## Project table of crystals that contain tantalum with shear modulus and formation energy

Below are calculated shear modulus and formation energy for 12 crystals that contain tantalum. The method throughout is PET-OMAD-S, and the code is UPET 0.3.1. Unlike the other columns, the mean atomic mass is simply worked out from the formula.

| crystal | structure | shear modulus (GPa) | mean atomic mass (u) | formation energy (eV/atom) |
|---|---|---|---|---|
| CaMg14Ta | P-6m2 | 20.0 | 35.1 | 0.1169 |
| Ta5Nb | Cmmm | 23.3 | 166.3 | 0.0010 |
| TaWSi2C4 | I-4 | 38.0 | 58.6 | 0.2830 |
| TaW3CN3 | Cm | 57.2 | 98.3 | -0.1727 |
| Ta5Sb2As2 | C2/m | 69.7 | 144.2 | -0.3975 |
| TaSiC2 | I-42d | 69.7 | 58.3 | 0.1232 |
| Ti2TaNbAl8 | Cm | 72.3 | 48.8 | -0.3719 |
| Ti3Ta2Al11 | P4mm | 74.2 | 50.1 | -0.3481 |
| HfTaSi | Ima2 | 94.2 | 129.2 | -0.6987 |
| TaNb2P3 | Fdd2 | 98.5 | 76.6 | -1.0790 |
| TaReWP3 | Cm | 112.8 | 107.3 | -0.5785 |
| HfTaN | P31m | 118.0 | 124.5 | -1.2624 |

On the whole, the shear modulus goes down as the formation energy goes up. Expect some exceptions. Take TaWSi2C4 (formation energy 0.2830 eV/atom, shear modulus 38.0 GPa) and CaMg14Ta (formation energy 0.1169 eV/atom, shear modulus 20.0 GPa). The first has the higher formation energy, but its shear modulus is higher, which goes against the trend. TaSiC2 and Ta5Nb likewise do not follow the tendency. Although TaSiC2 has the higher formation energy of the two (0.1232 eV/atom versus 0.0010 eV/atom), TaSiC2 has a higher shear modulus, with 69.7 GPa versus 23.3 GPa for Ta5Nb. The shear modulus ranges from 20.0 GPa for CaMg14Ta up to 118.0 GPa for HfTaN.